### Minimum optical phonon frequency and elastic constant C44 across a set of crystals of space group Pm-3m

Using UPET with PET-MAD-S 1.6, I calculated the minimum optical phonon frequency and elastic constant C44 of 8 crystals of space group Pm-3m, as listed below.

| crystal | min. optical phonon at Γ (cm⁻¹) | C44 (GPa) |
|---|---|---|
| Mg3BiH3 | −502.1 | 17.41 |
| Ca3GeSe4 | −134.1 | 25.61 |
| Y3GaP4 | −116.7 | 30.08 |
| Y4PTe3 | −44.8 | 12.60 |
| Ca3AsI3 | 28.6 | 15.00 |
| Hg3NF3 | 31.8 | 15.40 |
| La4Bi3Sb | 42.7 | 15.86 |
| Lu4As3P | 84.0 | 58.60 |

In terms of elastic constant C44, Lu4As3P was at the top with 58.60 GPa and Y4PTe3 at the bottom with 12.60 GPa. There was no clear trend between the elastic constant C44 and the minimum optical phonon frequency in this set.

Negative entries in the phonon frequency table were imaginary frequencies. Where they appeared, the structure was not stable in the form that was computed.